### Calculated density of states near the Fermi level and volume per atom of crystals that contain thorium

Here is what I got for 18 crystals that contain thorium. The table lists their density of states near the Fermi level and volume per atom, all calculated with PBEsol in the unnamed plane-wave code.

```
crystal              DOS within 0.2 eV of the Fermi level (states/eV per atom)  volume per atom (Å³)
ThLa (CsCl type)                                                         2.082                31.809
Th3Al2 (P4/mbm)                                                          1.146                26.375
ThNi2 (P6/mmm)                                                           1.130                17.591
ThNi5 (P6/mmm)                                                           1.071                13.473
ThCo2Ge2 (P4/nmm)                                                        0.897                15.952
ThGa (Cmcm)                                                              0.880                24.733
ThOs2 (cubic Laves)                                                      0.849                18.562
ThCd2 (P6/mmm)                                                           0.803                24.382
ThZn4C4 (I4/m)                                                           0.760                12.609
ThSn3 (Cu3Au type)                                                       0.752                25.745
ThGaIr (P-62m)                                                           0.598                20.000
ThGe2 (I4_1/amd)                                                         0.578                22.226
ThSbTe (P4/nmm)                                                          0.491                28.875
Th2CoN3 (Immm)                                                           0.445                13.679
ThGa2Ru2 (I4/mmm)                                                        0.441                17.823
ThPd2H2 (P6/mmm)                                                         0.440                13.195
ThSb2 (P4/nmm)                                                           0.407                28.554
ThRh2 (P6_3/mmc)                                                         0.262                18.405
```

In this set, the density of states near the Fermi level and the volume per atom don't seem to be connected in any obvious way. ThLa has the highest density of states near the Fermi level in the table at 2.082 states/eV per atom, and ThRh2 has the lowest density of states near the Fermi level at 0.262 states/eV per atom. ThZn4C4 and ThSn3 are a good example that a similar density of states near the Fermi level doesn't mean a similar volume per atom. The density of states near the Fermi level values are 0.760 states/eV per atom and 0.752 states/eV per atom, the volume per atom values 12.609 Å³ and 25.745 Å³.